# Calculated surface energy and mean nearest-neighbour distance for films that contain nickel

Here are 8 films that contain nickel with their surface energy and mean nearest-neighbour distance. These values come from EAM calculations run in LAMMPS 22 Jul 2025.

```
crystal,crystal structure,film,surface energy (J/m²),mean nearest-neighbour distance (Å)
NiAg(11-20),WC type,5.5 Å,1.2,2.525
Fe3Ni2(110),C2/m,3.7 Å,1.8,2.409
AlNi(110),CsCl type,14.2 Å,1.9,2.441
CoNiPdPt(110),P4mm,7.5 Å,2.1,2.568
FeCoNiPt(110),P4mm,7.3 Å,2.3,2.475
Al2CoNi(100),I4/mmm,10.1 Å,2.4,2.442
NiCu4(10-11),R-3m,4.3 Å,2.4,2.447
Ni2Pt(110),I4/mmm,3.7 Å,2.4,2.510
```

If you compare the surface energy column with the mean nearest-neighbour distance column, there is no clear pattern between them in this set. If you sort by mean nearest-neighbour distance, CoNiPdPt(110) comes out on top with 2.568 Å and Fe3Ni2(110) at the bottom with 2.409 Å.